The following cohesive energies of 7 crystals of space group Fm-3m come from calculations I ran in the unnamed plane-wave code with PBEsol. The mean atomic mass column comes from the formula alone, not from the calculations.

| crystal | mean atomic mass (u) | cohesive energy (eV/atom) |
|---|---|---|
| InAs | 94.87 | 3.13 |
| BiTe | 168.29 | 2.94 |
| SeS | 55.52 | 2.94 |
| SnS | 75.38 | 3.92 |
| CdSe | 95.69 | 2.58 |
| SnSb | 120.23 | 3.36 |
| CdS | 72.23 | 2.84 |

There is no evident tendency linking mean atomic mass and cohesive energy among these entries. At the top end of cohesive energy is SnS with 3.92 eV/atom. At the bottom end is CdSe with 2.58 eV/atom.